### Results for point defects in crystals that contain indium: defect formation energy and maximum shift of a host atom

This table contains calculated values of defect formation energy and maximum shift of a host atom for 6 point defects in crystals that contain indium. The calculations used SevenNet-l3i5 and were carried out in SevenNet 0.13.0.

```json
[
  {"crystal": "Ga3InO6", "crystal structure": "R3", "defect": "F interstitial, cell of 41 atoms", "defect formation energy (eV)": 1.0, "max. shift of a host atom (Å)": 0.237},
  {"crystal": "AlIn6As7", "crystal structure": "I-4m2", "defect": "As-on-In antisite (site 2 of 3), cell of 28 atoms", "defect formation energy (eV)": 1.2, "max. shift of a host atom (Å)": 0.110},
  {"crystal": "AlIn5N6", "crystal structure": "P3m1", "defect": "In vacancy (site 4 of 5), cell of 35 atoms", "defect formation energy (eV)": 6.3, "max. shift of a host atom (Å)": 0.234},
  {"crystal": "GaInTeSe", "crystal structure": "–", "defect": "Te-on-Se antisite, sheet, cell of 36 atoms", "defect formation energy (eV)": 0.4, "max. shift of a host atom (Å)": 0.047},
  {"crystal": "Al2InN3", "crystal structure": "P3m1", "defect": "In vacancy (site 2 of 2), cell of 35 atoms", "defect formation energy (eV)": 4.9, "max. shift of a host atom (Å)": 0.304},
  {"crystal": "Al3Ga2InN6", "crystal structure": "P3m1", "defect": "Ga vacancy (site 1 of 2), cell of 35 atoms", "defect formation energy (eV)": 6.8, "max. shift of a host atom (Å)": 0.340}
]
```

On the whole, defect formation energy follows maximum shift of a host atom. Entries with a larger maximum shift of a host atom mostly show a higher defect formation energy. The F interstitial in Ga3InO6 and the As-on-In antisite in AlIn6As7 deviate from this tendency. The F interstitial in Ga3InO6 has the larger maximum shift of a host atom of the two (0.237 Å against 0.110 Å), yet its defect formation energy is lower than that of the As-on-In antisite in AlIn6As7 (1.0 eV against 1.2 eV). The largest value of defect formation energy is found for the Ga vacancy in Al3Ga2InN6, the smallest for the Te-on-Se antisite in GaInTeSe. The two values are 6.8 eV and 0.4 eV. Splitting the table into the 3 crystals that contain nitrogen and the remainder gives mean defect formation energies of 6.0 eV and 0.9 eV, respectively. A close match in maximum shift of a host atom between the F interstitial in Ga3InO6 and the In vacancy in AlIn5N6 (0.237 Å, 0.234 Å) is accompanied by a clear difference in defect formation energy (1.0 eV, 6.3 eV). Conditions: neutral defects. Reference for exchanged atoms: the pure elements.